The table lists the formation energy, density, band gap and volume per atom of 15 crystals that contain antimony. All values were calculated with HSE06 in the unnamed plane-wave code. Some of these crystals exist only on paper. Calculations like these do not show whether they can be made.

```
crystal         structure  formation energy (eV/atom)  density (g/cm³)  band gap (eV)  volume per atom (Å³)
Al2Ga3SbP4            R3m                       −0.49             3.84           0.65                21.999
Ga6SbAs4P            P3m1                       −0.40             5.14           0.39                23.452
Al6SbAs4P            P3m1                       −0.55             3.62           1.23                23.505
GeSb                 Pmna                        0.31             6.75           0.00                23.893
Al2GaSbAs2           P3m1                       −0.43             4.38           0.65                24.988
AlGa4Sb4N             R3m                       −0.02             5.34           0.00                25.071
Ge2Sb2O            Cmc2_1                       −0.24             5.13           0.49                26.199
Al5Ga2InSb4As4         P1                       −0.20             4.47           0.63                27.295
AgSbS                Pnma                       −0.16             5.27           0.86                27.465
InSb                 R-3m                        0.00             7.03           0.00                27.927
SnSb            rock salt                        0.05             6.99           0.00                28.559
GaIn2SbAs2           P3m1                       −0.27             5.49           0.00                28.803
Ga2In2Sb3As          Pmm2                       −0.24             5.54           0.20                30.294
Si3Sb4             P6_3/m                        0.41             4.25           0.00                31.851
Sr2MgSb2           Cmc2_1                       −1.07             4.30           1.42                34.202
```

Crystals with a higher formation energy mostly have a smaller band gap. There are exceptions. The tendency fails for AgSbS and Ga6SbAs4P. Of the two, AgSbS has the higher formation energy, with −0.16 eV/atom against −0.40 eV/atom. But the band gap of AgSbS is larger: 0.86 eV against 0.39 eV. Likewise, Al5Ga2InSb4As4 has a higher formation energy than GaIn2SbAs2 (−0.20 eV/atom and −0.27 eV/atom). Its band gap does not follow. It is larger, with 0.63 eV for Al5Ga2InSb4As4 and 0.00 eV for GaIn2SbAs2.